In this section we turn to 10 single layers, whose minimum direct gap, ionisation energy and electron affinity were calculated with revTPSS using VASP and are set out in the table below. The geometries on which these values rest were obtained earlier by relaxation with r2SCAN+D3(BJ).

| crystal | minimum direct gap (eV) | ionisation energy (eV) | electron affinity (eV) |
|---|---|---|---|
| ZrSn3S8 | 1.33 | 6.69 | 5.8 |
| BiI3 | 2.88 | 6.60 | 3.9 |
| ZrSn3Se8 | 0.33 | 6.12 | 5.8 |
| Zr2Se3S | 0.71 | 5.84 | 5.2 |
| WS2 | 1.85 | 5.75 | 3.9 |
| FeSn2C6N6 | 3.91 | 5.52 | 1.6 |
| AuBr | 2.16 | 5.35 | 3.2 |
| In2TeSe | 1.55 | 5.26 | 3.7 |
| As2Se3 | 0.94 | 5.12 | 4.4 |
| Mg2H2O3 | 3.03 | 3.86 | 0.8 |

The minimum direct gaps range from 0.33 eV for ZrSn3Se8 up to 3.91 eV for FeSn2C6N6. Comparing the electron affinity with the minimum direct gap, one finds that a larger electron affinity goes with a smaller minimum direct gap in most of the table. A departure from this tendency is seen for ZrSn3S8 and Zr2Se3S. Of the two, ZrSn3S8 has the larger electron affinity, 5.8 eV compared with 5.2 eV, whereas its minimum direct gap, 1.33 eV, is larger than the 0.71 eV of Zr2Se3S. Among the 4 crystals that contain selenium, the minimum direct gap is 0.88 eV on average, while the remaining crystals give a mean of 2.53 eV.